## Crystals that contain magnesium: density, formation energy and mean nearest-neighbour distance

Calculations with PBE+D3(BJ), performed in SIESTA, yield the density, formation energy and mean nearest-neighbour distance of the 12 crystals that contain magnesium listed below.

```
crystal        structure  density (g/cm³)  formation energy (eV/atom)  mean nearest-neighbour distance (Å)
MgCdO2              R-3m              6.2                     -2.0985                                2.201
MgHgS10             C2/m              3.4                     -0.1818                                2.192
MgZn3Cd2O6            C2              5.6                     -1.5329                                2.024
Mg3Zn2O5            Immm              4.9                     -2.4369                                2.110
Mg2SiH2O5           Imm2              2.3                     -2.2428                                1.478
MgZnO2            Pmc2_1              4.2                     -2.1237                                1.979
MgSiO3               R-3              3.7                     -2.7870                                1.826
Mg3ZnO4             Cmmm              4.4                     -2.5530                                2.112
Mg3P2O8           P2_1/c              2.7                     -2.5747                                1.665
Mg2SbCl              R3m              3.4                     -0.7229                                2.683
MgZnCd2Se4            P1              4.8                     -0.7186                                2.552
MgZn3Sn2Se3S3       P31m              4.4                     -0.6392                                2.475
```

The mean nearest-neighbour distance and the formation energy tend to rise together across the table. A counterexample is provided by Mg3ZnO4 and MgZnO2. The mean nearest-neighbour distance is 2.112 Å for Mg3ZnO4 and 1.979 Å for MgZnO2, so that of Mg3ZnO4 is larger. The formation energy is -2.5530 eV/atom for Mg3ZnO4 and -2.1237 eV/atom for MgZnO2, so that of Mg3ZnO4 is lower. The highest formation energy in the table belongs to MgHgS10, with -0.1818 eV/atom, and the lowest to MgSiO3, with -2.7870 eV/atom.